Listed below are the change in volume per atom and density of states near the Fermi level of 6 point defects in crystals that contain aluminium, as calculated in the unnamed code with HSE06.

| crystal | crystal structure | defect | change in volume (%) | DOS within 0.4 eV of the Fermi level (states/eV per atom) |
|---|---|---|---|---|
| AlRu | CsCl type | 6.25% Gd | 3.81 | 0.461 |
| AlRh | CsCl type | Co-doped, cell of 32 atoms | −0.81 | 0.195 |
| AlPt3 | Cu3Au type | Pd-doped, cell of 32 atoms | −0.04 | 0.502 |
| Al5Mo | R-3c | Ni-doped, cell of 48 atoms | −0.61 | 0.147 |
| AlPt2 | Pnma | 12.5% Pd | −0.20 | 0.275 |
| Al2Pt | antifluorite | 6.25% Zn | 0.24 | 0.311 |

Of the crystals in the table, Pd-doped AlPt3 has the highest density of states near the Fermi level (0.502 states/eV per atom) and Ni-doped Al5Mo the lowest (0.147 states/eV per atom). The density of states near the Fermi level and the change in volume per atom tend to increase together: crystals with a higher density of states near the Fermi level mostly show a larger change in volume per atom. Co-doped AlRh departs from this tendency: its density of states near the Fermi level is higher than that of Ni-doped Al5Mo (0.195 states/eV per atom against 0.147 states/eV per atom), yet its change in volume per atom is smaller (−0.81 % against −0.61 %).